**A table of single layers that contain chlorine with their mean nearest-neighbour distance and band gap**

For 10 single layers that contain chlorine, the mean nearest-neighbour distance and band gap given below were calculated with PBEsol using SIESTA.

```
crystal     mean nearest-neighbour distance (Å)  band gap (eV)
Bi2I3BrCl2                                2.886           2.65
Bi2I2BrCl3                                2.837           2.69
Cd2Br3Cl                                  2.724           3.59
CaHgCl4                                   2.702           3.00
CaCdCl4                                   2.660           4.30
Y8Cl7F                                    2.636           0.00
CdCl2                                     2.633           4.24
CaZnCl4                                   2.523           4.45
CoCl2                                     2.390           0.00
Y4ClF3                                    2.353           0.00
```

A mean band gap of 4.04 eV holds for the 3 crystals that contain cadmium, against 1.83 eV for the rest. Sorting the crystals by band gap gives no clear pattern in their mean nearest-neighbour distance.